## How crystals of four elements compare in minimum direct gap, effective electron mass and effective hole mass

The minimum direct gap, effective electron mass and effective hole mass of 11 crystals of four elements fill the table below. None of these numbers is measured. VASP 6.6.1 computes them all with SCAN. We take the structures as relaxed with PBEsol and do not relax them again.

\begin{tabular}{lrrrr}
\hline
crystal & structure & minimum direct gap (eV) & electron mass (mₑ) & hole mass (mₑ) \\
\hline
BaGe3SnO9 & P-6c2 & 3.63 & 0.381 & 4.445 \\
RbTiCuN2 & P-4m2 & 1.42 & 0.438 & 1.476 \\
SiGe2SnO8 & Imm2 & 2.34 & 0.268 & 1.345 \\
TiSnPb2O6 & P4mm & 2.45 & 0.831 & 0.684 \\
Sr2MoPbO6 & Fm-3m & 0.69 & 1.725 & 0.286 \\
Al5InAs4P2 & Pmm2 & 1.67 & 0.305 & 0.283 \\
YAgTeS & R3m & 1.94 & 0.977 & 0.262 \\
AlGaSbP & Pmm2 & 0.60 & 0.159 & 0.181 \\
AlGaInAs3 & Pmm2 & 0.72 & 0.055 & 0.132 \\
Ga5SbAs2P2 & I-4m2 & 0.72 & 0.060 & 0.128 \\
AlIn2Sb2P & I-4m2 & 0.47 & 0.046 & 0.100 \\
\hline
\end{tabular}

Where the effective hole mass is larger, the minimum direct gap tends to be larger too. With an effective hole mass of 1.476 mₑ, RbTiCuN2 outranks TiSnPb2O6 at 0.684 mₑ. Its minimum direct gap, however, comes out smaller: 1.42 eV for RbTiCuN2 against 2.45 eV for TiSnPb2O6. No crystal here has an effective hole mass above that of BaGe3SnO9, 4.445 mₑ, and none falls below that of AlIn2Sb2P, 0.100 mₑ.